# Computed densities of states near the Fermi level for crystals of space group P-6m2

For 9 crystals of space group P-6m2, the densities of states near the Fermi level were calculated with r2SCAN in the unnamed code. The results are given in the following table. The geometries were taken from an earlier relaxation with PBE. Unlike the other columns, the mean atomic mass derives from the chemical formula alone.

```
crystal     mean atomic mass (u)  DOS within 0.2 eV of the Fermi level (states/eV per atom)
Ge3C                       57.48                                                        0.2
Cu5Sn3                     84.23                                                        0.3
Ba2AuPtAs2                136.09                                                        0.3
TiNb3N4                    47.83                                                        0.3
TiNbInC                    66.90                                                        0.4
Pt4SiGe                   146.84                                                        0.4
Ir4SiGe                   144.93                                                        0.5
Cr3Co3Ge2                  59.76                                                        1.0
TiCo4Ge                    59.37                                                        1.2
```

Of the crystals in the table, TiCo4Ge has the highest density of states near the Fermi level, at 1.2 states/eV per atom, and Ge3C has the lowest, at 0.2 states/eV per atom. Comparing density of states near the Fermi level with mean atomic mass across the table does not reveal a consistent trend.